### Calculated product of resistivity and mean free path, Drude plasma energy, longitudinal speed of sound and Poisson's ratio for crystals with the fcc structure

The table lists the product of resistivity and mean free path, Drude plasma energy, longitudinal speed of sound and Poisson's ratio of 12 crystals with the fcc structure, calculated with PBEsol in GPAW 26.7.0.

| crystal | resistivity × mean free path (×10⁻¹⁶ Ω m²) | Drude plasma energy (eV) | longitudinal speed of sound (km/s) | Poisson's ratio |
|---|---|---|---|---|
| Ir | 3.703 | 10.70 | 5.6 | 0.240 |
| Ru | 3.461 | 10.70 | 7.0 | 0.248 |
| Rh | 3.237 | 10.12 | 6.5 | 0.252 |
| Ag | 8.333 | 9.21 | 3.9 | 0.368 |
| Cu | 6.577 | 9.07 | 5.2 | 0.342 |
| Au | 8.438 | 8.89 | 3.3 | 0.430 |
| Pt | 3.455 | 8.81 | 4.1 | 0.397 |
| Pd | 4.080 | 7.44 | 4.8 | 0.382 |
| Ni | 3.918 | 7.28 | 6.3 | 0.295 |
| Hf | 5.969 | 6.53 | 3.6 | 0.310 |
| Ti | 5.268 | 6.03 | 5.9 | 0.356 |
| Ca | 11.907 | 4.16 | 4.2 | 0.301 |

With 0.430, Au shows the highest Poisson's ratio of the crystals listed, whereas Ir shows the lowest Poisson's ratio, 0.240. A higher Poisson's ratio generally goes with a lower longitudinal speed of sound in this set. Pd and Hf run counter to this trend. The Poisson's ratio is 0.382 for Pd and 0.310 for Hf, whereas the longitudinal speed of sound is 4.8 km/s and 3.6 km/s, so that the longitudinal speed of sound of Pd is higher despite its higher Poisson's ratio.